Using Quantum ESPRESSO and LDA, we calculated the band gap, electron affinity and ionisation energy for 12 films with (10-10) faces, and the table shows the results. The crystal structures were relaxed beforehand with PBE, a different method from the one used for these values.

\begin{tabular}{lrrrrr}
\hline
crystal & crystal structure & film & band gap (eV) & electron affinity (eV) & ionisation energy (eV) \\
\hline
Zn3CdO4(10-10) & – & 11 Å, Cd at the surface & 0.3 & 5.13 & 5.46 \\
MgCd2O3(10-10) & P-3m1 & 5.6 Å & 0.7 & 5.32 & 5.97 \\
CdPbTe2(10-10) & R-3m & 7.8 Å & 0.7 & 4.43 & 5.14 \\
ZnO(10-10) & – & 11 Å, Zn at the surface & 0.9 & 5.38 & 6.26 \\
CdTe(10-10) & wurtzite & 16.2 Å & 0.9 & 4.61 & 5.50 \\
MgZn3CdHgO6(10-10) & – & 10 Å, Hg at the surface & 1.2 & 5.25 & 6.43 \\
Zn3Te2Se(10-10) & – & 11 Å, Se at the surface & 1.2 & 4.48 & 5.70 \\
AlAs(10-10) & wurtzite & 14.0 Å & 1.4 & 4.11 & 5.51 \\
ZnTe(10-10) & – & 11 Å, Te at the surface & 1.4 & 4.03 & 5.44 \\
Sc2GaN3(10-10) & P-3m1 & 5.5 Å & 1.9 & 3.73 & 5.68 \\
SiC(10-10) & wurtzite & 21.4 Å, H-capped & 2.3 & 2.73 & 5.07 \\
LiCl(10-10) & wurtzite & 3.4 Å & 5.9 & 1.93 & 7.82 \\
\hline
\end{tabular}

No crystal in the table exceeds the band gap of LiCl(10-10), at 5.9 eV, and none falls below that of Zn3CdO4(10-10), at 0.3 eV. The band gap generally moves against the electron affinity. Crystals with a larger electron affinity mostly show a smaller band gap, even if not all of them do. Compare MgZn3CdHgO6(10-10) with CdPbTe2(10-10). MgZn3CdHgO6(10-10) has a larger electron affinity, 5.25 eV against 4.43 eV, and still its band gap, at 1.2 eV, is larger than that of CdPbTe2(10-10), at 0.7 eV. Split the table in two. The 5 crystals that contain cadmium average 0.8 eV in band gap, the others 2.1 eV.